# Fermi velocity, lattice parameter a and density across crystals of the Cu3Au type

Calculations with PBEsol in Quantum ESPRESSO supplied the Fermi velocity, lattice parameter a and density for the 13 crystals of the Cu3Au type listed here.

```json
[
  {"crystal": "Fe3Pd", "mean Fermi velocity (×10⁵ m/s)": 3.2, "a (Å)": 3.673, "density (g/cm³)": 9.2},
  {"crystal": "Ni3Sb", "mean Fermi velocity (×10⁵ m/s)": 2.7, "a (Å)": 3.682, "density (g/cm³)": 9.9},
  {"crystal": "Cu3As", "mean Fermi velocity (×10⁵ m/s)": 9.2, "a (Å)": 3.685, "density (g/cm³)": 8.8},
  {"crystal": "Ru3Mo", "mean Fermi velocity (×10⁵ m/s)": 5.1, "a (Å)": 3.807, "density (g/cm³)": 12.0},
  {"crystal": "Li3Si", "mean Fermi velocity (×10⁵ m/s)": 6.6, "a (Å)": 3.913, "density (g/cm³)": 1.4},
  {"crystal": "CdPt3", "mean Fermi velocity (×10⁵ m/s)": 4.4, "a (Å)": 3.977, "density (g/cm³)": 18.4},
  {"crystal": "GaAu3", "mean Fermi velocity (×10⁵ m/s)": 9.1, "a (Å)": 4.057, "density (g/cm³)": 16.4},
  {"crystal": "Mg3Pd", "mean Fermi velocity (×10⁵ m/s)": 9.9, "a (Å)": 4.154, "density (g/cm³)": 4.2},
  {"crystal": "YAl3", "mean Fermi velocity (×10⁵ m/s)": 7.8, "a (Å)": 4.218, "density (g/cm³)": 3.8},
  {"crystal": "Ag3Bi", "mean Fermi velocity (×10⁵ m/s)": 11.0, "a (Å)": 4.283, "density (g/cm³)": 11.3},
  {"crystal": "Zr3Al", "mean Fermi velocity (×10⁵ m/s)": 3.4, "a (Å)": 4.328, "density (g/cm³)": 6.2},
  {"crystal": "CaTl3", "mean Fermi velocity (×10⁵ m/s)": 9.0, "a (Å)": 4.753, "density (g/cm³)": 10.1},
  {"crystal": "YPb3", "mean Fermi velocity (×10⁵ m/s)": 6.5, "a (Å)": 4.803, "density (g/cm³)": 10.6}
]
```

The density ranges from 1.4 g/cm³ for Li3Si to 18.4 g/cm³ for CdPt3. Within this set, density and Fermi velocity vary without an evident link.